Here are calculated values for 7 point defects in crystals that contain lithium, covering change in volume per atom and distance to the site's neighbours, obtained with vdW-DF-cx using SIESTA.

```
crystal     crystal structure                      defect  change in volume (%)  mean distance to neighbours (Å)
LiFeP                  P4/nmm                      25% Cu                -4.307                             2.67
Li4CuAgBi2                R3m                    12.5% Sn                -1.587                             2.99
Li2RuSb2                 Cmcm                      25% Sn                -0.391                             3.11
LiInO                  P4/mmm   N-doped, cell of 24 atoms                 1.035                             2.20
LiO8                     C2/m   N-doped, cell of 36 atoms                 1.187                             1.18
Li3NbS4                 P-43m                    4.17% Ga                 1.640                             2.57
LiH                 rock salt  Na-doped, cell of 54 atoms                 2.699                             2.17
```

There is a general tendency for the distance to the site's neighbours to be smaller where the change in volume per atom is larger, with some exceptions. The trend breaks for Li2RuSb2 with 25% Sn relative to LiFeP with 25% Cu, where a larger change in volume per atom (-0.391 % rather than -4.307 %) comes with a distance to the site's neighbours that is larger, namely 3.11 Å rather than 2.67 Å. Of all the entries, Na-doped LiH shows the largest change in volume per atom (2.699 %) and LiFeP with 25% Cu the smallest (-4.307 %).